### Sheets that contain sulfur: calculated energy above the bulk and minimum direct gap

Calculations with r2SCAN+D3(BJ) in GPAW yielded the energy above the bulk and minimum direct gap of 14 sheets that contain sulfur, which are listed below.

| crystal | form | energy above the bulk (J/m²) | minimum direct gap (eV) |
|---|---|---|---|
| As2S3 | 2 layers | 0.324 | 2.48 |
| Cu2WS4 | 2 layers | 0.373 | 2.10 |
| Pd3P2S8 | 2 layers | 0.421 | 2.00 |
| WS2 | single layer | 0.448 | 1.97 |
| Ga3In3Se4S2 | 2 layers | 0.259 | 1.75 |
| Al8Te2Se3S3 | single layer | 0.232 | 1.72 |
| Mo2SeS3 | 3 layers | 0.457 | 1.63 |
| ZrSeS | 3 layers | 0.360 | 1.49 |
| HfS3 | 3 layers | 0.373 | 1.48 |
| Bi3SbTe4S2 | single layer | 0.321 | 1.42 |
| WS3 | 2 layers | 0.366 | 1.23 |
| Nb2S5 | single layer | 0.251 | 1.09 |
| TiZnAs2S8 | single layer | 0.280 | 0.68 |
| TiS3 | 2 layers | 0.415 | 0.52 |

The energy above the bulk ranges from 0.232 J/m² for Al8Te2Se3S3 to 0.457 J/m² for Mo2SeS3. Within this set, the minimum direct gap does not vary in any consistent way with the energy above the bulk. A similar energy above the bulk does not imply a similar minimum direct gap, as As2S3 (0.324 J/m², 2.48 eV) and Bi3SbTe4S2 (0.321 J/m², 1.42 eV) show.